The table below lists the minimum direct gap and lattice parameter b of 11 crystals of space group P1 that contain nitrogen, all calculated with r2SCAN in VASP.

```
crystal        minimum direct gap (eV)   b (Å)
Al3In5N8                          1.23  5.8490
Mg3Si2Ge2SnN8                     2.25  5.4739
Cd4Si3GeN8                        2.30  5.4418
Si6Ge3Sn3N16                      3.17  8.1330
Zr3Si6Ge3N16                      3.30  8.0682
Mg3CdSi2Ge2N8                     3.30  5.4277
Hf3Si6Ge3N16                      3.45  8.0600
Zn4Si3GeN8                        3.65  5.2893
Si5Ge7N16                         3.87  7.9954
Mg3ZnSi2Ge2N8                     3.89  5.3691
Si11GeN16                         5.07  7.7798
```

Comparing the lattice parameter b with the minimum direct gap row by row, no consistent pattern shows up. Mg3Si2Ge2SnN8 and Mg3ZnSi2Ge2N8 are close in lattice parameter b (5.4739 Å compared with 5.3691 Å) while their minimum direct gap values, 2.25 eV and 3.89 eV, are well apart. Of all the entries, Si6Ge3Sn3N16 shows the largest lattice parameter b (8.1330 Å) and Zn4Si3GeN8 the smallest (5.2893 Å).